**Crystals of space group R-3: calculated mean nearest-neighbour distance and density**

Calculated values only: mean nearest-neighbour distance and density of 6 crystals of space group R-3, obtained with MACE at the MACE-MPA-0 level.

```
crystal    mean nearest-neighbour distance (Å)  density (g/cm³)
Hg2GePbO6                                2.038            9.955
PdPt3Sb8                                 2.713            9.805
SnPb3O6                                  2.211            9.215
Y6TeO12                                  2.122            5.321
MgAg2C2O6                                1.575            4.648
C                                        1.488            3.622
```

A higher density tends to come with a larger mean nearest-neighbour distance in this set. Not every pair fits. Hg2GePbO6 has 9.955 g/cm³ for the density and SnPb3O6 has 9.215 g/cm³, but the mean nearest-neighbour distance of Hg2GePbO6 (2.038 Å) is smaller than that of SnPb3O6 (2.211 Å). Between C (1.488 Å) and PdPt3Sb8 (2.713 Å) lies the whole spread of mean nearest-neighbour distance in this table. For Hg2GePbO6 the density is 9.955 g/cm³ and for PdPt3Sb8 it is 9.805 g/cm³, nearly equal. The mean nearest-neighbour distance, however, is 2.038 Å for Hg2GePbO6 and 2.713 Å for PdPt3Sb8.